We look at the lattice parameter b, volume per atom and band gap of 6 crystals of space group Cmcm. The numbers are calculated, not measured. The method is PBE+D3, and the program is GPAW 26.7.0.

```
crystal	b (Å)	volume per atom (Å³)	band gap (eV)
LiHO	10.53	7.63	3.70
BaSi	11.97	30.74	0.00
CsAgO	11.34	30.75	1.46
CsAuO	10.73	31.50	1.66
BaGe	12.03	32.55	0.00
BaSn	12.58	39.18	0.00
```

Crystals with a larger band gap mostly have a smaller lattice parameter b. This is a tendency, not a strict rule. The series BaSi 11.97 Å, BaGe 12.03 Å, BaSn 12.58 Å replaces one element by the next one down its group. The lattice parameter b goes up every time. Of all crystals in the table, BaSn has the largest lattice parameter b, at 12.58 Å. The smallest lattice parameter b belongs to LiHO, at 10.53 Å. The 3 crystals that contain oxygen have a mean lattice parameter b of 10.87 Å. The others have a mean of 12.19 Å.